GPAW calculations with LDA supplied the band gap and ionisation energy of the 11 films that contain aluminium tabulated below. Structural relaxation preceded these calculations and was done with PBEsol.

```
crystal	crystal structure	film	band gap (eV)	ionisation energy (eV)
Al2TeC(11-20)	R3m	5.4 Å	0.15	4.580
AlIn2P3(010)	Cc	6.1 Å	0.54	5.511
Al3SbAsP(010)	Cm	6.1 Å	0.17	5.469
CaLiAlF6(11-20)	P312	10.0 Å	6.17	8.828
Al2O3(0001)	R-3c	10.8 Å	4.93	6.998
AlGaInP3(11-20)	P3m1	4.0 Å	1.88	5.853
Al5GaO9(0001)	–	13 Å, Ga at the surface	4.02	6.643
AlInSbAs(11-20)	P3m1	6.5 Å	0.70	5.163
Al3InAs4(010)	Cm	10.2 Å	0.80	5.315
Al2InAsP2(11-20)	P3m1	8.0 Å	1.29	5.570
AlGaO3(100)	C2/m	17.7 Å	3.13	7.548
```

Crystals with a larger band gap tend to have a higher ionisation energy as well. Against the trend, AlInSbAs(11-20) combines a larger band gap than Al3SbAsP(010) (0.70 eV versus 0.17 eV) with a lower ionisation energy (5.163 eV versus 5.469 eV). Among the 3 crystals that contain oxygen, the ionisation energy averages 7.063 eV. The remaining crystals average 5.786 eV. Of the crystals listed, CaLiAlF6(11-20) has the highest ionisation energy, 8.828 eV, and Al2TeC(11-20) the lowest, 4.580 eV.